Calculations with PBE+D3(BJ) in the unnamed code supply the change in volume per atom, distance to the site's neighbours and substitution energy of 14 point defects in crystals that contain sulfur, and these values make up the table below.

| crystal | crystal structure | defect | change in volume (%) | mean distance to neighbours (Å) | substitution energy (eV) |
|---|---|---|---|---|---|
| Zr2TeSe2S | P3m1 | I-doped, cell of 48 atoms | 0.438 | 2.957 | −0.99 |
| SnS2 | CdI2 type | Al-doped, −1.6% biaxial strain in the (0001) plane, cell of 54 atoms | −1.109 | 2.451 | −0.40 |
| HfSnS4 | P-3m1 | V-doped, cell of 24 atoms | −2.995 | 2.411 | −0.32 |
| Ti2Se3S | P3m1 | I-doped, cell of 24 atoms | 3.408 | 2.778 | 0.06 |
| HfNbSnS6 | P3m1 | Zr-doped, cell of 36 atoms | 0.013 | 2.542 | 0.07 |
| Pt2TeSe2S | P3m1 | As-doped, cell of 24 atoms | 0.634 | 2.535 | 0.13 |
| VMo3S8 | Imm2 | W-doped, cell of 24 atoms | 0.218 | 2.388 | 0.14 |
| TiPdMoS6 | Cm | Se-doped, cell of 27 atoms | 0.817 | 2.626 | 0.28 |
| WSeS | P-6m2 | Te-doped, cell of 48 atoms | 0.804 | 2.696 | 0.96 |
| LiTi3S6 | P-3m1 | V-doped, cell of 40 atoms | −0.287 | 2.406 | 1.47 |
| SnSeS | P3m1 | Sb-doped, −1.2% biaxial strain in the (0001) plane, cell of 27 atoms | 0.318 | 2.918 | 1.68 |
| TiSnSeS3 | P3m1 | Sb-doped, +1.6% biaxial strain in the (0001) plane, cell of 24 atoms | 1.427 | 2.939 | 1.96 |
| GaIn3Se3S | P3m1 | As-doped, −3% biaxial strain in the (0001) plane, cell of 32 atoms | −1.657 | 2.572 | 2.02 |
| Hf2SeS3 | P3m1 | In-doped, cell of 24 atoms | −0.458 | 2.621 | 4.38 |

The substitution energy is highest for In-doped Hf2SeS3, which reaches 4.38 eV, and lowest for I-doped Zr2TeSe2S, which has −0.99 eV. In this table, the distance to the site's neighbours and the substitution energy show no clear relation to each other. The distance to the site's neighbours hardly distinguishes I-doped Zr2TeSe2S (2.957 Å) from Sb-doped TiSnSeS3 (2.939 Å). The substitution energy, however, does: −0.99 eV for I-doped Zr2TeSe2S, 1.96 eV for Sb-doped TiSnSeS3.

Here the defects are neutral, and the atoms added or removed are exchanged with the pure elements.